### Electron affinity, ionisation energy and minimum direct gap of films with (100) faces

We used GPAW with PBE to calculate the electron affinity, ionisation energy and minimum direct gap of 10 films with (100) faces, and the table summarizes what came out. The geometries used here come from earlier relaxations with PBEsol.

```
crystal         crystal structure                     film  electron affinity (eV)  ionisation energy (eV)  minimum direct gap (eV)
SiGeO4(100)                Pmn2_1                    8.4 Å                     5.7                     6.8                     1.17
GaInO3(100)                     –  13 Å, In at the surface                     4.8                     6.7                     1.96
HfO2(100)                  Pca2_1                   10.4 Å                     2.9                     7.1                     4.19
Al4GaP5(100)                  I-4                   13.0 Å                     4.7                     5.5                     1.08
Te8S(100)                      C2                   14.7 Å                     4.0                     4.5                     0.53
SiGeSn(100)                  Imm2          4.1 Å, H-capped                     3.0                     4.9                     1.86
Ga3Sb2As(100)               I-4m2                    8.5 Å                     4.1                     4.6                     0.48
Zr2Hf3O10(100)                  –   9 Å, Zr at the surface                     2.0                     5.0                     3.01
TiWO4(100)                   Imm2                    4.0 Å                     4.1                     4.5                     0.57
Te8Se(100)                     C2                   11.1 Å                     4.2                     4.7                     0.60
```

As a rule, though not in every case, the crystals with a higher ionisation energy are also those with a larger minimum direct gap. SiGeO4(100) and Zr2Hf3O10(100) run against this tendency. Although the ionisation energy of SiGeO4(100) is higher, 6.8 eV as against 5.0 eV, its minimum direct gap (1.17 eV) is smaller than that of Zr2Hf3O10(100) (3.01 eV). The 5 crystals that contain oxygen have a mean ionisation energy of 6.0 eV, compared with 4.8 eV for the others.